## Computed formation energy, volume per atom and density of crystals of space group Cm that contain nitrogen

Below are 16 crystals of space group Cm that contain nitrogen. For each, the formation energy, volume per atom and density were calculated with r2SCAN, using VASP 6.6.1.

```
crystal	formation energy (eV/atom)	volume per atom (Å³)	density (g/cm³)
YScGa2N4	-1.06	11.623	5.881
Ta3Nb4VN8	-1.35	10.591	10.559
Al2GaIn3N6	-0.68	12.994	5.881
Zr3NbW2N6	-1.10	11.491	9.854
TaVN	-1.02	11.954	11.386
ScB3N4	-1.09	8.602	3.219
HfTi3VN5	-1.82	9.841	7.476
GaIn4Sb4N	-0.09	28.893	5.920
AlIn6As5N2	-0.24	23.322	5.689
HfNb5C3N3	-1.07	11.213	8.899
AlB3Sb2N2	0.13	13.083	5.250
HfTaW2N4	-0.97	10.694	15.201
In6SbN5	0.07	18.135	6.720
TaNb5CN2	-0.94	13.618	9.287
Ta5VN3	-1.02	12.893	14.277
CdGe2SnN4	0.08	13.645	6.578
```

Of all entries, GaIn4Sb4N has the largest volume per atom (28.893 Å³). At the other end stands ScB3N4, with 8.602 Å³. A trend is visible. Crystals with a larger volume per atom mostly show a higher formation energy. AlIn6As5N2 is an exception. Its volume per atom is larger than that of AlB3Sb2N2 (23.322 Å³ against 13.083 Å³). Yet its formation energy, −0.24 eV/atom, is lower than that of AlB3Sb2N2, 0.13 eV/atom. The crystals AlB3Sb2N2 and Ta5VN3 have almost equal volume per atom (13.083 Å³ and 12.893 Å³). Yet their formation energy is clearly different (0.13 eV/atom and −1.02 eV/atom).